### Bulk modulus, longitudinal speed of sound and Young's modulus of crystals that contain sodium from calculation

Listed below are 14 crystals that contain sodium, each with its bulk modulus, longitudinal speed of sound and Young's modulus as calculated with SevenNet-l3i5 in SevenNet.

| crystal | structure | bulk modulus (GPa) | longitudinal speed of sound (km/s) | Young's modulus (GPa) |
|---|---|---|---|---|
| Na2AlIn | F-43m | 28.84 | 3.48 | 23 |
| NaReO4 | I4_1/a | 23.61 | 2.70 | 26 |
| NaAgSe | P4/nmm | 35.14 | 3.19 | 28 |
| Na2BrCl | P4/mmm | 21.00 | 3.72 | 29 |
| NaLiS | half-Heusler | 32.18 | 5.26 | 31 |
| Na2TeO4 | Fddd | 28.56 | 3.62 | 33 |
| NaAlSi | P4/nmm | 32.37 | 4.99 | 38 |
| Na4InBH8Cl2O8 | P-4m2 | 32.70 | 4.74 | 42 |
| Na2CuO2 | I4/mmm | 43.01 | 4.75 | 58 |
| Na3Ga2In3N6 | P-6 | 64.26 | 4.58 | 81 |
| NaLiCu2O4 | P-1 | 67.21 | 5.10 | 81 |
| NaNb2BiO6 | Fm-3m | 167.49 | 6.12 | 146 |
| NaNb4O5F | P4/mmm | 147.74 | 6.35 | 151 |
| NaTi2BiO6 | P4/mmm | 180.98 | 6.90 | 200 |

The longitudinal speed of sound ranges from 2.70 km/s for NaReO4 to 6.90 km/s for NaTi2BiO6. Where the Young's modulus is higher, the longitudinal speed of sound is usually higher too. One exception is Na3Ga2In3N6: its Young's modulus is higher than that of NaLiS (81 GPa against 31 GPa), yet its longitudinal speed of sound, 4.58 km/s, is lower than that of NaLiS, 5.26 km/s.